### Calculated minimum optical phonon frequency and mean nearest-neighbour distance of crystals of two elements

The following table summarises minimum optical phonon frequency and mean nearest-neighbour distance for 9 crystals of two elements. The values were computed in GPAW 26.7.0 at the rSCAN level. Mean atomic masses are given for reference and were obtained from the formulae, not from the calculations.

| crystal | structure | min. optical phonon at Γ (cm⁻¹) | mean nearest-neighbour distance (Å) | mean atomic mass (u) |
|---|---|---|---|---|
| SrH2 | fluorite | 635.59 | 2.53 | 29.88 |
| Si3C5 | P-43m | 394.52 | 1.74 | 18.04 |
| SiC | wurtzite | 271.59 | 1.88 | 20.05 |
| Li2Te | antifluorite | 247.71 | 2.83 | 47.16 |
| GeTe | R3m | 109.23 | 2.81 | 100.11 |
| Si3Ge5 | P-43m | 95.88 | 2.41 | 55.93 |
| AlAs | wurtzite | 77.00 | 2.46 | 50.95 |
| SiSn | Fmmm | 73.48 | 2.52 | 73.40 |
| GaAs | wurtzite | 60.60 | 2.46 | 72.32 |

The minimum optical phonon frequency is highest for SrH2, with 635.59 cm⁻¹, and lowest for GaAs, with 60.60 cm⁻¹. On the whole, the mean atomic mass is lower where the minimum optical phonon frequency is higher, although the tendency is not strict. An exception is seen for GeTe and AlAs: GeTe has the higher minimum optical phonon frequency of the two (109.23 cm⁻¹ against 77.00 cm⁻¹), yet its mean atomic mass is higher (100.11 u against 50.95 u).